Listed below are 10 gallium vacancies with their maximum atomic spin moment, defect formation energy and maximum gap near the Fermi level, calculated in VASP at the PBE level.

| crystal | crystal structure | defect | max. spin moment of an atom (μB) | defect formation energy (eV) | max. gap near the Fermi level (eV) |
|---|---|---|---|---|---|
| AlGaS3 | C2/m | Ga vacancy, cell of 29 atoms | 0.299 | 3.667 | 0.9 |
| Ga2CdTe4 | I-4 | Ga vacancy (site 2 of 2), cell of 34 atoms | 0.112 | 2.274 | 0.5 |
| ScGaN2 | P-4m2 | Ga vacancy, cell of 31 atoms | 0.377 | 6.685 | 1.7 |
| ScGa3O6 | Cm | Ga vacancy (site 1 of 3), cell of 29 atoms | 0.588 | 8.288 | 2.3 |
| LuGaIn2O6 | R3 | Ga vacancy, cell of 39 atoms | 0.325 | 9.315 | 1.9 |
| GaInO3 | R32 | Ga vacancy, cell of 39 atoms | 0.296 | 8.790 | 1.4 |
| AlGa4InN6 | P3m1 | Ga vacancy (site 2 of 4), cell of 35 atoms | 0.485 | 6.858 | 0.4 |
| Ga5As3P2 | I-4m2 | Ga vacancy (next to 4 P), cell of 29 atoms | 0.084 | 4.120 | 0.6 |
| CaGa4O7 | C2/c | Ga vacancy (site 2 of 2), cell of 23 atoms | 0.636 | 9.333 | 1.9 |
| GaN | wurtzite | Ga vacancy, +4.5% biaxial strain in the (0001) plane, cell of 35 atoms | 0.457 | 5.705 | 0.6 |

Ordering the crystals by defect formation energy shows that the maximum gap near the Fermi level is generally larger where the defect formation energy is higher. Compared with the Ga vacancy in AlGaS3, the Ga vacancy in AlGa4InN6 has a higher defect formation energy (6.858 eV against 3.667 eV) but a maximum gap near the Fermi level that is smaller (0.4 eV against 0.9 eV). This pair runs against the tendency. The maximum gap near the Fermi level ranges from 0.4 eV for the Ga vacancy in AlGa4InN6 to 2.3 eV for the Ga vacancy in ScGa3O6. The defects are neutral, and their energies are for atoms exchanged with the pure elements.